**On the band gap and maximum atomic spin moment of crystals that contain oxygen**

This table collects calculated values of band gap and maximum atomic spin moment for 15 crystals that contain oxygen. The calculations used HSEsol as implemented in VASP. Before these calculations, the structures were relaxed with PBE. The mean atomic mass is not a result of the calculations. It follows directly from the formula.

```json
[
  {"crystal": "LaIrPb2O6 (R-3)", "band gap (eV)": 0.00, "max. spin moment of an atom (μB)": 1.130, "mean atomic mass (u)": 84.15},
  {"crystal": "EuO (rock salt)", "band gap (eV)": 0.00, "max. spin moment of an atom (μB)": 6.710, "mean atomic mass (u)": 83.98},
  {"crystal": "Ta3VO8 (P2/m)", "band gap (eV)": 0.00, "max. spin moment of an atom (μB)": 2.229, "mean atomic mass (u)": 60.15},
  {"crystal": "Ba2CaOsO6 (Fm-3m)", "band gap (eV)": 0.00, "max. spin moment of an atom (μB)": 1.482, "mean atomic mass (u)": 60.10},
  {"crystal": "VWO4 (P2_1/c)", "band gap (eV)": 0.00, "max. spin moment of an atom (μB)": 1.917, "mean atomic mass (u)": 49.80},
  {"crystal": "HfVO4 (P-4m2)", "band gap (eV)": 1.10, "max. spin moment of an atom (μB)": 1.028, "mean atomic mass (u)": 48.90},
  {"crystal": "Sr2MnO4 (I4/mmm)", "band gap (eV)": 2.03, "max. spin moment of an atom (μB)": 2.928, "mean atomic mass (u)": 42.02},
  {"crystal": "CdNiSi2O6 (C2/c)", "band gap (eV)": 4.08, "max. spin moment of an atom (μB)": 1.751, "mean atomic mass (u)": 32.33},
  {"crystal": "PrH3O3 (P6_3/m)", "band gap (eV)": 4.27, "max. spin moment of an atom (μB)": 1.904, "mean atomic mass (u)": 27.42},
  {"crystal": "TiVO4 (Pmn2_1)", "band gap (eV)": 2.43, "max. spin moment of an atom (μB)": 0.974, "mean atomic mass (u)": 27.13},
  {"crystal": "Na2MgMn3O8 (R-3m)", "band gap (eV)": 2.88, "max. spin moment of an atom (μB)": 3.087, "mean atomic mass (u)": 25.94},
  {"crystal": "CaNiSi2O6 (C2/c)", "band gap (eV)": 5.52, "max. spin moment of an atom (μB)": 1.746, "mean atomic mass (u)": 25.09},
  {"crystal": "NiH4Cl2O2 (C2/m)", "band gap (eV)": 4.17, "max. spin moment of an atom (μB)": 1.696, "mean atomic mass (u)": 18.40},
  {"crystal": "FeH4Cl2O2 (C2/m)", "band gap (eV)": 3.79, "max. spin moment of an atom (μB)": 3.672, "mean atomic mass (u)": 18.09},
  {"crystal": "MnH4Cl2O2 (C2/m)", "band gap (eV)": 4.89, "max. spin moment of an atom (μB)": 4.582, "mean atomic mass (u)": 17.99}
]
```

The maximum atomic spin moment does not follow the mean atomic mass in any evident way. Similar mean atomic masses need not mean similar maximum atomic spin moments. For LaIrPb2O6 and EuO the mean atomic mass is 84.15 u and 83.98 u, while the maximum atomic spin moment is 1.130 μB and 6.710 μB. Of all crystals in the table, EuO has the largest maximum atomic spin moment, at 6.710 μB. The smallest maximum atomic spin moment belongs to TiVO4, at 0.974 μB.